We calculated the Fermi velocity, formation energy and density of states near the Fermi level of 13 crystals of three elements with PBEsol, using Quantum ESPRESSO 7.5, and collected the results in the table below. The mean atomic mass is not a calculated result. It follows from the formula.

```json
[
  {"crystal": "TaIn2Ni", "structure": "I4/mmm", "mean Fermi velocity (×10⁵ m/s)": 2.0, "formation energy (eV/atom)": 0.349, "DOS within 0.2 eV of the Fermi level (states/eV per atom)": 1.4, "mean atomic mass (u)": 117},
  {"crystal": "NiPtRu2", "structure": "Cm", "mean Fermi velocity (×10⁵ m/s)": 3.5, "formation energy (eV/atom)": 0.057, "DOS within 0.2 eV of the Fermi level (states/eV per atom)": 1.1, "mean atomic mass (u)": 114},
  {"crystal": "CdRh2Sn", "structure": "Heusler", "mean Fermi velocity (×10⁵ m/s)": 3.8, "formation energy (eV/atom)": -0.362, "DOS within 0.2 eV of the Fermi level (states/eV per atom)": 0.6, "mean atomic mass (u)": 109},
  {"crystal": "ZnCdTe2", "structure": "P4/mmm", "mean Fermi velocity (×10⁵ m/s)": 5.5, "formation energy (eV/atom)": -0.172, "DOS within 0.2 eV of the Fermi level (states/eV per atom)": 0.5, "mean atomic mass (u)": 108},
  {"crystal": "Ga2IrRu", "structure": "Heusler", "mean Fermi velocity (×10⁵ m/s)": 7.5, "formation energy (eV/atom)": -0.425, "DOS within 0.2 eV of the Fermi level (states/eV per atom)": 0.3, "mean atomic mass (u)": 108},
  {"crystal": "Cu2AgPt", "structure": "R3m", "mean Fermi velocity (×10⁵ m/s)": 8.7, "formation energy (eV/atom)": -0.002, "DOS within 0.2 eV of the Fermi level (states/eV per atom)": 0.3, "mean atomic mass (u)": 108},
  {"crystal": "HfAlPd", "structure": "half-Heusler", "mean Fermi velocity (×10⁵ m/s)": 1.5, "formation energy (eV/atom)": -0.504, "DOS within 0.2 eV of the Fermi level (states/eV per atom)": 1.8, "mean atomic mass (u)": 104},
  {"crystal": "YNbPd", "structure": "I4mm", "mean Fermi velocity (×10⁵ m/s)": 2.6, "formation energy (eV/atom)": -0.175, "DOS within 0.2 eV of the Fermi level (states/eV per atom)": 0.9, "mean atomic mass (u)": 96},
  {"crystal": "Fe2NiPt", "structure": "Pmm2", "mean Fermi velocity (×10⁵ m/s)": 3.0, "formation energy (eV/atom)": -0.093, "DOS within 0.2 eV of the Fermi level (states/eV per atom)": 0.9, "mean atomic mass (u)": 91},
  {"crystal": "AlCoRh", "structure": "P3m1", "mean Fermi velocity (×10⁵ m/s)": 3.0, "formation energy (eV/atom)": -0.240, "DOS within 0.2 eV of the Fermi level (states/eV per atom)": 0.9, "mean atomic mass (u)": 63},
  {"crystal": "AlCo2Ru", "structure": "Heusler", "mean Fermi velocity (×10⁵ m/s)": 3.0, "formation energy (eV/atom)": -0.125, "DOS within 0.2 eV of the Fermi level (states/eV per atom)": 0.7, "mean atomic mass (u)": 61},
  {"crystal": "Fe2CoNi", "structure": "R-3m", "mean Fermi velocity (×10⁵ m/s)": 2.5, "formation energy (eV/atom)": 0.047, "DOS within 0.2 eV of the Fermi level (states/eV per atom)": 1.2, "mean atomic mass (u)": 57},
  {"crystal": "Ti2SiC", "structure": "P-6m2", "mean Fermi velocity (×10⁵ m/s)": 4.1, "formation energy (eV/atom)": -0.569, "DOS within 0.2 eV of the Fermi level (states/eV per atom)": 0.4, "mean atomic mass (u)": 34}
]
```

Crystals with a higher density of states near the Fermi level tend to have a lower Fermi velocity. NiPtRu2 and YNbPd are an exception. NiPtRu2 has a higher density of states near the Fermi level than YNbPd (1.1 states/eV per atom and 0.9 states/eV per atom), but a higher Fermi velocity (3.5 ×10⁵ m/s and 2.6 ×10⁵ m/s). Crystals that contain nickel (4 of them) average 1.1 states/eV per atom in density of states near the Fermi level, against 0.7 states/eV per atom for the remainder.